# Lattice parameter a and Debye temperature of crystals with the Heusler structure

For this table we took 10 crystals with the Heusler structure and ran PBEsol calculations in VASP to get their lattice parameter a and Debye temperature.

```
crystal   a (Å)  elastic Debye temperature (K)
Cs2HgTe  8.8020                          103.8
ZnPd2Bi  6.5027                          125.5
Y2ZnHg   7.2075                          232.2
KNa2As   7.3285                          263.3
TiTaFe2  5.9460                          385.1
TiMnRh2  6.0618                          415.8
TaGaRu2  6.1280                          428.9
AlCo2Ru  5.7716                          462.0
Mn2ReSi  5.7036                          466.1
LiCo2Ge  5.5271                          554.8
```

As a tendency rather than a strict rule, the crystals with the higher Debye temperatures had the smaller lattice parameters a. KNa2As and ZnPd2Bi were among the cases that broke the trend. With 263.3 K, KNa2As had a Debye temperature that was higher than the 125.5 K of ZnPd2Bi, and still its lattice parameter a of 7.3285 Å was larger than the 6.5027 Å of ZnPd2Bi. Looking down the Debye temperature column, LiCo2Ge came out on top with 554.8 K, while Cs2HgTe was at the other end with 103.8 K.